### Calculated surface energy and mean nearest-neighbour distance of films with (100) faces

This table covers 7 films with (100) faces. For each crystal it gives the surface energy and mean nearest-neighbour distance. The values come from calculations with SevenNet-l3i5, run in SevenNet 0.13.0.

```
crystal	crystal structure	film	surface energy (J/m²)	mean nearest-neighbour distance (Å)
Ga2Te5(100)	I4/m	11.8 Å	0.085	2.702
HfTiO4(100)	Pmn2_1	7.8 Å	0.469	1.855
NbNO(100)	I4_1md	3.9 Å	0.476	1.949
Ag3Sn(100)	Pmmn	9.8 Å	0.517	2.968
ZrTiO4(100)	I-4m2	5.9 Å	0.657	1.913
ZrO2(100)	Pca2_1	10.5 Å	1.069	2.039
TiSi(100)	Cmmm	14.5 Å	1.405	2.634
```

Knowing the mean nearest-neighbour distance of a crystal here says little about its surface energy. The largest mean nearest-neighbour distance belongs to Ag3Sn(100). The smallest mean nearest-neighbour distance belongs to HfTiO4(100).